### Calculated change in volume per atom, distance to the site's neighbours and gap between filled and empty levels of point defects in crystals that contain sodium

Using PBE as implemented in the unnamed code, the change in volume per atom, distance to the site's neighbours and gap between filled and empty levels of 11 point defects in crystals that contain sodium were calculated. The results are shown below.

<table>
<tr><th>crystal</th><th>crystal structure</th><th>defect</th><th>change in volume (%)</th><th>mean distance to neighbours (Å)</th><th>gap between filled and empty levels (eV)</th></tr>
<tr><td>NaLaSeO</td><td>R3m</td><td>I-doped, cell of 52 atoms</td><td>2.94</td><td>3.34</td><td>0.000</td></tr>
<tr><td>Na6MgO4</td><td>P6_3mc</td><td>Cl-doped, cell of 44 atoms</td><td>5.76</td><td>2.60</td><td>0.000</td></tr>
<tr><td>NaLiAg2O2</td><td>C2/c</td><td>Pb-doped, cell of 24 atoms</td><td>5.79</td><td>2.50</td><td>0.000</td></tr>
<tr><td>Na3SbSeS3</td><td>R3m</td><td>Sn-doped, cell of 32 atoms</td><td>-1.12</td><td>2.45</td><td>0.000</td></tr>
<tr><td>Na2LiRh3O6</td><td>C2/m</td><td>P-doped, cell of 36 atoms</td><td>5.27</td><td>2.40</td><td>0.029</td></tr>
<tr><td>Na2FeO4</td><td>Cmcm</td><td>8.33% Mg</td><td>-3.66</td><td>2.14</td><td>0.000</td></tr>
<tr><td>NaTi2BiO6</td><td>C2/m</td><td>F-doped, cell of 30 atoms</td><td>2.85</td><td>2.10</td><td>0.358</td></tr>
<tr><td>NaSb3F10</td><td>P6_3</td><td>As-doped, cell of 28 atoms</td><td>0.58</td><td>1.79</td><td>4.914</td></tr>
<tr><td>Na2MgC2O6</td><td>R-3</td><td>P-doped, cell of 44 atoms</td><td>7.54</td><td>1.77</td><td>1.283</td></tr>
<tr><td>RbNaH2O2</td><td>Pm</td><td>P-doped, +1% biaxial strain in the (001) plane, cell of 36 atoms</td><td>4.52</td><td>1.43</td><td>0.471</td></tr>
<tr><td>Na2CO3</td><td>C2/m</td><td>B-doped, cell of 48 atoms</td><td>0.55</td><td>1.37</td><td>0.049</td></tr>
</table>

With distances to the site's neighbours of 1.79 Å and 1.77 Å, As-doped NaSb3F10 and P-doped Na2MgC2O6 are almost alike in this respect, yet their gaps between filled and empty levels of 4.914 eV and 1.283 eV are clearly apart. Taken as a whole, the table shows a tendency for the gap between filled and empty levels to be smaller in crystals whose distance to the site's neighbours is larger. For As-doped NaSb3F10 (distance to the site's neighbours 1.79 Å, gap between filled and empty levels 4.914 eV) and B-doped Na2CO3 (distance to the site's neighbours 1.37 Å, gap between filled and empty levels 0.049 eV), the tendency fails: the larger distance to the site's neighbours belongs to As-doped NaSb3F10, yet its gap between filled and empty levels is larger.